# Density and lattice parameter a for a set of crystals of space group P-4m2 that contain antimony

The table below lists density and lattice parameter a for 13 crystals of space group P-4m2 that contain antimony. All values were calculated at the PBE+D4 level with CP2K 2026.2.

| crystal | density (g/cm³) | a (Å) |
|---|---|---|
| Ga2SbAs | 5.396 | 4.19 |
| In2SbAs | 5.531 | 4.49 |
| Al2SbAs | 4.013 | 4.19 |
| GaAlSb2 | 4.852 | 4.35 |
| In4SbAsP2 | 5.181 | 4.33 |
| In4BiSb3 | 5.912 | 4.71 |
| Ga2SbP | 5.015 | 4.08 |
| Al2SbP | 3.518 | 4.10 |
| InBSb2 | 5.919 | 4.08 |
| GaInSb2 | 5.555 | 4.48 |
| Al4BiSb3 | 4.718 | 4.41 |
| Ga4BiSb3 | 5.939 | 4.41 |
| B2SbAs | 5.756 | 3.54 |

The highest density in the table belongs to Ga4BiSb3 (5.939 g/cm³), the lowest to Al2SbP (3.518 g/cm³). Within this set, the density does not follow the lattice parameter a in any evident way. Replacing one element by the next one down its group does not shift the density in a consistent direction: B2SbAs 5.756 g/cm³, Al2SbAs 4.013 g/cm³, Ga2SbAs 5.396 g/cm³, In2SbAs 5.531 g/cm³. Al2SbP (lattice parameter a 4.10 Å) and InBSb2 (lattice parameter a 4.08 Å) are nearly matched in lattice parameter a. Their densities, 3.518 g/cm³ and 5.919 g/cm³, are not. A mean density of 4.275 g/cm³ is found for the 4 crystals that contain aluminium, and one of 5.578 g/cm³ for the rest.